This table covers 8 crystals of space group R3m that contain phosphorus. It shows basal-plane lattice thermal conductivity at 300 K and minimum optical phonon frequency. These were computed with PET-MAD-S 1.6, using UPET.

| crystal | basal-plane lattice thermal conductivity at 300 K (W/(m K)) | min. optical phonon at Γ (cm⁻¹) |
|---|---|---|
| Al5Sb3P2 | 28 | 41.17 |
| InSiP | 38 | 49.62 |
| In5SbAsP3 | 14 | 30.73 |
| GaAlP2 | 57 | 94.02 |
| Al3Ga2As3P2 | 42 | 52.72 |
| Al3In2As3P2 | 27 | 42.56 |
| AlInP2 | 41 | 78.23 |
| Al3B2As3P2 | 37 | 63.09 |

The highest minimum optical phonon frequency in the table belongs to GaAlP2. The lowest belongs to In5SbAsP3. Basal-plane lattice thermal conductivity at 300 K and minimum optical phonon frequency tend to go together. Where the basal-plane lattice thermal conductivity at 300 K is higher, the minimum optical phonon frequency is usually higher too. Al5Sb3P2 and Al3In2As3P2 are one exception. The basal-plane lattice thermal conductivity at 300 K of Al5Sb3P2 is higher (28 W/(m K) against 27 W/(m K)). But its minimum optical phonon frequency is lower (41.17 cm⁻¹ against 42.56 cm⁻¹). 4 crystals here contain arsenic. Their mean minimum optical phonon frequency is 47.27 cm⁻¹. For the others, it is 65.76 cm⁻¹.